Calculations with SevenNet-l3i5+D3(BJ) in SevenNet 0.13.0 provide the minimum optical phonon frequency, mean nearest-neighbour distance, formation energy and maximum zone-centre phonon frequency without LO shift of the 16 crystals that contain bismuth shown in the table below.

| crystal | structure | min. optical phonon at Γ (cm⁻¹) | mean nearest-neighbour distance (Å) | formation energy (eV/atom) | max. phonon at Γ, no LO shift (cm⁻¹) |
|---|---|---|---|---|---|
| AgBiO2 | P4mm | 89.55 | 2.28 | -0.64 | 390.22 |
| LiBiCl4 | C2/m | 61.34 | 2.63 | -1.37 | 275.31 |
| Bi2TeSeS | R3m | 38.13 | 2.95 | -0.39 | 201.38 |
| BiSb5Te7Se2 | Cm | 35.73 | 2.98 | -0.18 | 174.07 |
| Bi2Sb4Te8Se | Cm | 31.88 | 2.99 | -0.19 | 164.52 |
| Bi5SbTe5Se4 | Cm | 30.47 | 2.95 | -0.29 | 158.55 |
| BiSb3S6 | R3m | 28.23 | 2.71 | -0.38 | 287.60 |
| Bi2PICl2 | Pmn2_1 | 26.43 | 2.76 | -0.62 | 298.66 |
| AgBiCl4 | C2/m | 23.79 | 2.73 | -0.87 | 239.79 |
| BiSbTeSe2 | R-3m | 22.31 | 2.91 | -0.27 | 185.34 |
| Li2BiF5 | I4/m | -64.02 | 1.96 | -2.71 | 683.65 |
| Sr2ScBiO6 | P4/mmm | -74.01 | 2.21 | -2.44 | 658.11 |
| Sr2ScBiO6 | C2/c | -91.88 | 2.20 | -2.54 | 698.65 |
| Li2BiCl5 | I4/m | -95.27 | 2.43 | -1.48 | 488.25 |
| Al2BiPO8 | P222 | -102.00 | 1.74 | -1.75 | 1036.62 |
| Sc2AlBiO6 | P-6m2 | -230.48 | 2.04 | -2.61 | 838.76 |

The mean nearest-neighbour distance and the formation energy rise together in most cases, though not in every pair of crystals. LiBiCl4 departs from this trend. Its mean nearest-neighbour distance is larger than that of AgBiO2 (2.63 Å against 2.28 Å), yet its formation energy is lower (-1.37 eV/atom against -0.64 eV/atom). Another such case is that of Bi2PICl2 and BiSb3S6. The mean nearest-neighbour distance of Bi2PICl2, 2.76 Å, is larger than that of BiSb3S6, 2.71 Å, whereas the formation energy of Bi2PICl2 (-0.62 eV/atom) is lower than that of BiSb3S6 (-0.38 eV/atom). Within this set, the highest formation energy belongs to BiSb5Te7Se2 (-0.18 eV/atom), while the lowest formation energy is found for Li2BiF5 (-2.71 eV/atom). The mean formation energy is -2.53 eV/atom among the 3 crystals that contain scandium and -0.86 eV/atom among those that do not.

In the phonon frequencies tabulated here, a negative entry denotes an imaginary frequency, which indicates that the structure is not stable in this form.